**Point defects in crystals that contain tantalum compared by density of states near the Fermi level and distance to the site's neighbours**

Here we compare 8 point defects in crystals that contain tantalum. We calculate their density of states near the Fermi level and distance to the site's neighbours with PBEsol, using GPAW 26.7.0.

| crystal | crystal structure | defect | DOS within 0.4 eV of the Fermi level (states/eV per atom) | mean distance to neighbours (Å) |
|---|---|---|---|---|
| TaSiC2 | P3m1 | 25% P | 0.250 | 2.2808 |
| Ta3Mo2C5 | C2/m | Zr-doped, cell of 30 atoms | 0.355 | 2.2570 |
| TaMoCN | P3m1 | 25% O | 0.386 | 2.2807 |
| HfTaSe4 | – | 12.5% Cl, sheet | 0.395 | 2.6159 |
| TaNbC | P2/m | 12.5% Cl, +1% biaxial strain in the (001) plane | 0.424 | 2.3606 |
| TaS2 | – | 25% Nb, sheet | 0.449 | 2.4674 |
| Ta8N5 | P4/mmm | 6.25% Sb | 0.488 | 2.2960 |
| Ta | bcc | 12.5% Mo | 1.178 | 2.8255 |

Ta with 12.5% Mo has the highest density of states near the Fermi level in the table, 1.178 states/eV per atom, and TaSiC2 with 25% P has the lowest density of states near the Fermi level, 0.250 states/eV per atom. Where the distance to the site's neighbours is larger, the density of states near the Fermi level tends to be higher too. Compare HfTaSe4 with 12.5% Cl and Ta8N5 with 6.25% Sb. The distance to the site's neighbours of HfTaSe4 with 12.5% Cl is larger, 2.6159 Å against 2.2960 Å, but its density of states near the Fermi level is lower: 0.395 states/eV per atom against 0.488 states/eV per atom.